The table below holds the band gaps of 6 crystals of space group P-4m2 that contain phosphorus, obtained from PBEsol+D3(BJ) calculations performed in GPAW. Prior relaxation of the structures used PBEsol. The column of mean atomic mass is derived from the formula alone.

```
crystal,mean atomic mass (u),band gap (eV)
In4Sb3P,106.9,0.0
GaInP2,61.6,1.0
Ga2AsP,61.3,1.1
B2SbP,43.6,0.5
Al2AsP,40.0,1.1
GaAlP2,39.7,1.5
```

With 1.5 eV, GaAlP2 shows the largest band gap. In4Sb3P shows the smallest, with 0.0 eV. Crystals with a larger band gap tend to have a lower mean atomic mass. The trend does not hold for GaInP2 and B2SbP. Although the band gap of GaInP2 is larger (1.0 eV versus 0.5 eV), its mean atomic mass, 61.6 u, is higher than that of B2SbP, 43.6 u.